Listed below are the density and lattice parameter a of 7 crystals of space group Im-3, as calculated with r2SCAN in GPAW. Mean atomic masses are derived from the formulas and do not come from the calculations.

<table>
<tr><th>crystal</th><th>density (g/cm³)</th><th>a (Å)</th><th>mean atomic mass (u)</th></tr>
<tr><td>Ag12W</td><td>10.5</td><td>7.75</td><td>114</td></tr>
<tr><td>LaOs4As12</td><td>9.5</td><td>8.57</td><td>106</td></tr>
<tr><td>Cu12W</td><td>9.6</td><td>6.88</td><td>73</td></tr>
<tr><td>CoAs3</td><td>6.8</td><td>8.21</td><td>71</td></tr>
<tr><td>Co12W</td><td>9.8</td><td>6.71</td><td>69</td></tr>
<tr><td>LaRu4P12</td><td>5.7</td><td>8.09</td><td>54</td></tr>
<tr><td>Al12W</td><td>3.9</td><td>7.54</td><td>39</td></tr>
</table>

- The highest density in the table belongs to Ag12W, at 10.5 g/cm³, and the lowest to Al12W, at 3.9 g/cm³.
- Crystals with a higher density mostly have a higher mean atomic mass as well, though the rule does not hold for every pair.
- For Co12W and LaOs4As12 the tendency is reversed: density 9.8 g/cm³ against 9.5 g/cm³, mean atomic mass 69 u against 106 u, so Co12W has the higher density but the lower mean atomic mass.
- The lower density of LaOs4As12, despite heavier atoms than in Co12W, comes from the space each atom occupies. In LaOs4As12 this is 18.5 Å³, against 11.6 Å³ in Co12W.
- LaOs4As12 and Cu12W have nearly the same density (9.5 g/cm³ and 9.6 g/cm³) but clearly different mean atomic mass: 106 u against 73 u.